# Densities of states near the Fermi level in a set of crystals of three elements

The densities of states near the Fermi level shown below were not measured but calculated, with PBEsol in the unnamed plane-wave code, for 8 crystals of three elements. It is important to know that the atomic positions and cell shapes came from an earlier relaxation with rVV10. We should keep in mind that the mean atomic mass is fixed by the formula and is therefore not a calculated result.

```
crystal          DOS within 0.2 eV of the Fermi level (states/eV per atom)  mean atomic mass (u)
NbVS4 (P-6m2)                                                        0.654                 45.35
NbFeS4 (P-6m2)                                                       0.689                 46.17
AlBAs2 (P-3m1)                                                       0.371                 46.91
AlAs2P (P-3m1)                                                       0.235                 51.95
NbRuS4 (P-6m2)                                                       0.775                 53.70
GaAlAs2 (P-3m1)                                                      0.442                 61.64
AlInAs2 (P-3m1)                                                      0.452                 72.91
CdPtSb3 (I4mm)                                                       0.508                134.55
```

It is worth checking whether the mean atomic mass and the density of states near the Fermi level are related, but in this table there is no clear connection between them. Of all the crystals listed, NbRuS4 has the highest density of states near the Fermi level (0.775 states/eV per atom) and AlAs2P the lowest (0.235 states/eV per atom). The mean atomic mass of NbFeS4 (46.17 u) is almost equal to that of AlBAs2 (46.91 u), and yet their values of density of states near the Fermi level are clearly apart: 0.689 states/eV per atom for NbFeS4 and 0.371 states/eV per atom for AlBAs2.